Using PET-OMAD-S as implemented in UPET 0.3.1, we obtain the formation energy, maximum zone-centre phonon frequency without LO shift and mean nearest-neighbour distance of 16 crystals of space group Amm2, shown in the table.

| crystal | formation energy (eV/atom) | max. phonon at Γ, no LO shift (cm⁻¹) | mean nearest-neighbour distance (Å) |
|---|---|---|---|
| Ca2GaPb | −0.5234 | 178.03 | 3.02 |
| Ca2GaIn | −0.4696 | 194.88 | 3.01 |
| Ca2GaGe | −0.6298 | 214.03 | 2.84 |
| SrHfPt2 | −0.6990 | 177.37 | 2.78 |
| Sc2Zn2CdPt | −0.5687 | 288.95 | 2.69 |
| Ga4BiSb3 | −0.0742 | 208.04 | 2.66 |
| Mg7HgTe2Se6 | −0.9785 | 298.53 | 2.60 |
| Ti2Pd3MoGe3 | −0.5798 | 269.61 | 2.53 |
| Hf3Zn4W3 | 0.1060 | 315.67 | 2.50 |
| NaLiCl2 | −1.7734 | 384.09 | 2.49 |
| Cu8SbAs3 | 0.0225 | 235.54 | 2.47 |
| TaCuSe3 | −0.2701 | 242.65 | 2.46 |
| Ta5NbC3N3 | −0.7955 | 771.25 | 2.10 |
| ZrV3CN3 | −1.1505 | 749.13 | 2.02 |
| ZrSi3C4 | −0.0118 | 820.66 | 1.92 |
| BaBC7 | −0.1731 | 1417.49 | 1.61 |

Of all crystals listed, Ca2GaPb shows the largest mean nearest-neighbour distance, at 3.02 Å, while BaBC7 shows the smallest, at 1.61 Å. The data show a broad trend in which the maximum zone-centre phonon frequency without LO shift is lower where the mean nearest-neighbour distance is larger. Mg7HgTe2Se6 departs from this trend: its mean nearest-neighbour distance is larger than that of Cu8SbAs3 (2.60 Å against 2.47 Å), yet its maximum zone-centre phonon frequency without LO shift is higher (298.53 cm⁻¹ against 235.54 cm⁻¹).